Table of densities of states near the Fermi level for crystals that contain lithium

Using FLEUR and PBE, we calculated the densities of states near the Fermi level for 10 crystals that contain lithium, and the table shows the results. The mean atomic mass is not a calculated result. It follows directly from each crystal's formula.

| crystal | structure | DOS within 0.2 eV of the Fermi level (states/eV per atom) | mean atomic mass (u) |
|---|---|---|---|
| LiGaAg2 | Heusler | 0.281 | 73.10 |
| LiCuAg | Imma | 0.311 | 59.45 |
| LiZn | Fd-3m | 0.316 | 36.16 |
| LiCuPd | Imma | 0.340 | 58.97 |
| Li2Zn4NiPt | R-3m | 0.344 | 66.15 |
| Li2HfCoP2 | P-4m2 | 0.349 | 52.21 |
| Li2Cd4NiPt | R-3m | 0.379 | 89.66 |
| LiPdSi2 | Cmcm | 0.401 | 42.38 |
| Li3Mg2 | C2/m | 0.442 | 13.89 |
| Li2VTe2 | P-4m2 | 0.493 | 64.00 |

Li2VTe2 has the highest density of states near the Fermi level in the table, at 0.493 states/eV per atom, and LiGaAg2 the lowest, at 0.281 states/eV per atom. Whatever the mean atomic mass, the density of states near the Fermi level seems to go its own way in this table. Not all of these crystals are necessarily real. Calculations of this kind do not show which ones can be made, and a few exist only on paper.